Calculated band gap and ionisation energy for films that contain silicon

Calculated values of band gap and ionisation energy for 9 films that contain silicon follow. All runs used PBE in SIESTA 5.4.2. Structure relaxation was done separately, with LDA.

```
crystal,crystal structure,film,band gap (eV),ionisation energy (eV)
SiO2(001),P4_12_12,6.9 Å,3.805,7.905
SnSiO4(010),Cmmm,6.4 Å,1.830,7.481
SiPbO4(100),Pmn2_1,6.0 Å,0.361,7.377
Si3Ge(11-20),P3m1,"3.8 Å, H-capped",3.008,5.557
SiGeSnN4(010),P2_1/m,7.8 Å,0.190,5.436
SiC(110),zinc blende,"7.7 Å, H-capped",2.064,5.155
Si2GeSnC2(11-20),P3m1,3.5 Å,0.579,4.579
Si2Ge5C(11-20),P3m1,9.4 Å,0.180,4.529
Ti2Ni2SiGe(100),Pmn2_1,3.6 Å,0.174,4.233
```

Where the band gap is larger, the ionisation energy is mostly higher as well. SiC(110) runs against this: its band gap is larger than that of SiPbO4(100) (2.064 eV against 0.361 eV), but its ionisation energy is lower (5.155 eV against 7.377 eV). Likewise, Si3Ge(11-20) has a larger band gap than SnSiO4(010) (3.008 eV against 1.830 eV), while its ionisation energy is lower: 5.557 eV against 7.481 eV. The band gap ranges from 0.174 eV for Ti2Ni2SiGe(100) to 3.805 eV for SiO2(001). Averaged over the 5 crystals that contain germanium, the band gap is 0.826 eV. The remaining crystals average 2.015 eV.